Calculated volume per atom and density of crystals of space group P2_1/c

We collect here the volume per atom and density of 11 crystals of space group P2_1/c. SevenNet-l3i5 calculations in SevenNet provide every value.

| crystal | volume per atom (Å³) | density (g/cm³) |
|---|---|---|
| ZnP4 | 18.64 | 3.37 |
| FeSbS | 16.69 | 6.95 |
| RuAsS | 16.57 | 6.95 |
| GeSe2O6 | 14.03 | 4.29 |
| YNbO4 | 13.62 | 5.00 |
| Na2CuF4 | 12.80 | 3.44 |
| Li2SO4 | 12.33 | 2.11 |
| HfGeO4 | 11.17 | 7.81 |
| Ba2CoH6O6 | 11.10 | 4.34 |
| GeSnO4 | 10.23 | 6.91 |
| TiSiO4 | 9.27 | 4.18 |

At the top of the range in volume per atom stands ZnP4 with 18.64 Å³. At the bottom stands TiSiO4 with 9.27 Å³. The density and the volume per atom show no clear relation in this table. The density follows from two quantities, the mean atomic mass and the volume per atom. Dividing the first, in u, by the second, in Å³, and multiplying by 1.6605 yields g/cm³.